The table lists the distance to the site's neighbours, maximum gap near the Fermi level and change in volume per atom of 10 point defects in crystals that contain aluminium, calculated with PBE in VASP.

| crystal | crystal structure | defect | mean distance to neighbours (Å) | max. gap near the Fermi level (eV) | change in volume (%) |
|---|---|---|---|---|---|
| AlP | wurtzite | Te-doped, cell of 36 atoms | 2.682 | 1.91 | 1.83 |
| AlB3N4 | P-4m2 | 8.33% Hg | 2.032 | 2.31 | 8.65 |
| AlGaO3 | Cm | 16.7% Ge | 1.903 | 2.22 | 2.40 |
| Al4GaSb5 | R3m | Zn-doped, cell of 40 atoms | 2.660 | 0.44 | -0.27 |
| AlAs | zinc blende | 12.5% Zn | 2.471 | 1.38 | -0.17 |
| AlN | rock salt | S-doped, cell of 54 atoms | 2.237 | 3.63 | 3.77 |
| Al2GaP3 | Cm | In-doped, cell of 24 atoms | 2.529 | 1.60 | 1.98 |
| Al3Ga2As3P2 | Cm | 12.5% S | 2.477 | 1.32 | 0.36 |
| AlCuO2 | R-3m | Cd-doped, cell of 28 atoms | 2.238 | 1.73 | 5.82 |
| Al2AsP | P3m1 | Te-doped, cell of 36 atoms | 2.687 | 1.70 | 1.41 |

Among these crystals, the maximum gap near the Fermi level is largest for S-doped AlN (3.63 eV) and smallest for Zn-doped Al4GaSb5 (0.44 eV). Crystals with a larger maximum gap near the Fermi level tend to have a larger change in volume per atom as well.

AlGaO3 with 16.7% Ge is an exception: its maximum gap near the Fermi level is larger than that of Cd-doped AlCuO2 (2.22 eV against 1.73 eV), yet its change in volume per atom is smaller (2.40 % against 5.82 %). The maximum gap near the Fermi level is 1.73 eV for Cd-doped AlCuO2 and 1.70 eV for Te-doped Al2AsP, nearly equal, whereas the change in volume per atom is clearly different at 5.82 % and 1.41 % respectively. Splitting the table into the 4 crystals that contain gallium and the rest gives a mean maximum gap near the Fermi level of 1.40 eV for the first group and 2.11 eV for the second.